## Calculated density of states near the Fermi level, maximum atomic spin moment, maximum shift of a host atom and defect formation energy of point defects in crystals that contain oxygen

The table below lists the density of states near the Fermi level, maximum atomic spin moment, maximum shift of a host atom and defect formation energy of 6 point defects in crystals that contain oxygen, all calculated with PBEsol in the unnamed code.

| crystal | crystal structure | defect | DOS within 0.4 eV of the Fermi level (states/eV per atom) | max. spin moment of an atom (μB) | max. shift of a host atom (Å) | defect formation energy (eV) |
|---|---|---|---|---|---|---|
| LiNiP2O7 | C2 | O vacancy (site 3 of 4), cell of 32 atoms | 0.271 | 1.489 | 0.96 | 1.7 |
| TiFeO3 | R-3 | Fe interstitial, cell of 41 atoms | 0.386 | 3.218 | 0.40 | 2.5 |
| MnO2 | P4_2/mnm | F interstitial, cell of 25 atoms | 0.318 | 2.199 | 0.37 | 3.0 |
| V2O3 | R-3c | O vacancy, cell of 39 atoms | 0.555 | 0.873 | 0.07 | 5.4 |
| CaMn2Si4O12 | C2 | O vacancy (site 2 of 6), cell of 37 atoms | 0.066 | 3.142 | 0.31 | 5.6 |
| Sr3Fe2CuO6 | P4/mmm | Sr vacancy (site 2 of 2), cell of 47 atoms | 0.448 | 2.588 | 0.19 | 5.7 |

Of all entries, the O vacancy in LiNiP2O7 shows the largest maximum shift of a host atom and the O vacancy in V2O3 the smallest. Crystals with a larger maximum shift of a host atom tend to have a lower defect formation energy. Not every pair follows this pattern. Although the O vacancy in CaMn2Si4O12 has a larger maximum shift of a host atom than the O vacancy in V2O3, 0.31 Å versus 0.07 Å, its defect formation energy of 5.6 eV is higher than that of the O vacancy in V2O3, which is 5.4 eV. Throughout, the defects are neutral, and the energies assume that atoms are exchanged with the pure elements.